Below you'll find 9 crystals of two elements with their elastic constant C12, elastic constant C44 and longitudinal speed of sound. These are calculated values. The method was PET-MAD-S 1.6, run in UPET.

| crystal | structure | C12 (GPa) | C44 (GPa) | longitudinal speed of sound (km/s) |
|---|---|---|---|---|
| NaCd3 | Cu3Au type | 26.9 | 14.26 | 2.76 |
| LiPb | P4/mmm | 29.6 | 11.33 | 2.48 |
| GeSn | wurtzite | 37.7 | 23.17 | 4.00 |
| LaHg | CsCl type | 46.3 | 24.06 | 2.72 |
| Si9C | R3m | 58.4 | 58.72 | 8.61 |
| Al6Ag | R-3 | 67.9 | 40.01 | 6.04 |
| YN | rock salt | 68.8 | 120.84 | 7.32 |
| Zn2C | antifluorite | 74.4 | 52.94 | 5.94 |
| NbAs | I4_1md | 134.4 | 91.50 | 5.82 |

For elastic constant C12, NbAs is at the top with 134.4 GPa. NaCd3 is at the bottom with 26.9 GPa. Crystals with a higher elastic constant C12 mostly have a higher elastic constant C44 as well. It is a tendency, not a strict rule.

LiPb is one case that doesn't fit. Its elastic constant C12 of 29.6 GPa is higher than the 26.9 GPa of NaCd3. Its elastic constant C44 of 11.33 GPa is lower than the 14.26 GPa of NaCd3. Similar elastic constant C12 doesn't mean similar elastic constant C44 here. Al6Ag and YN have 67.9 GPa and 68.8 GPa for the first, and 40.01 GPa and 120.84 GPa for the second.